Calculated maximum zone-centre phonon frequency without LO shift and volume per atom for crystals of two elements

For 10 crystals of two elements, the maximum zone-centre phonon frequency without LO shift and volume per atom were calculated with PBE+U using SIESTA 5.4.2, and the results are collected in the table below.

```json
[
  {"crystal": "VF2 (rutile)", "max. phonon at Γ, no LO shift (cm⁻¹)": 459.3, "volume per atom (Å³)": 13.279},
  {"crystal": "MnF2 (rutile)", "max. phonon at Γ, no LO shift (cm⁻¹)": 475.5, "volume per atom (Å³)": 13.454},
  {"crystal": "CoF2 (rutile)", "max. phonon at Γ, no LO shift (cm⁻¹)": 509.5, "volume per atom (Å³)": 11.999},
  {"crystal": "NiF2 (rutile)", "max. phonon at Γ, no LO shift (cm⁻¹)": 525.7, "volume per atom (Å³)": 11.453},
  {"crystal": "ZrO2 (P4_2/nmc)", "max. phonon at Γ, no LO shift (cm⁻¹)": 627.0, "volume per atom (Å³)": 11.593},
  {"crystal": "TiO2 (P4_2/nmc)", "max. phonon at Γ, no LO shift (cm⁻¹)": 652.2, "volume per atom (Å³)": 10.259},
  {"crystal": "HfO2 (P4_2/nmc)", "max. phonon at Γ, no LO shift (cm⁻¹)": 659.7, "volume per atom (Å³)": 11.379},
  {"crystal": "SnO2 (P4_2/nmc)", "max. phonon at Γ, no LO shift (cm⁻¹)": 663.2, "volume per atom (Å³)": 12.127},
  {"crystal": "SnO2 (P3_221)", "max. phonon at Γ, no LO shift (cm⁻¹)": 708.5, "volume per atom (Å³)": 17.794},
  {"crystal": "TiO2 (P3_221)", "max. phonon at Γ, no LO shift (cm⁻¹)": 939.3, "volume per atom (Å³)": 20.648}
]
```

In this table the maximum zone-centre phonon frequency without LO shift and the volume per atom vary without any obvious connection to one another. The largest volume per atom in the table belongs to TiO2 (P3_221) (20.648 Å³). The smallest volume per atom belongs to TiO2 (P4_2/nmc) (10.259 Å³). Descending one group of the periodic table, as in the series TiO2 (P4_2/nmc) 10.259 Å³, ZrO2 11.593 Å³, HfO2 11.379 Å³, the volume per atom changes direction along the way.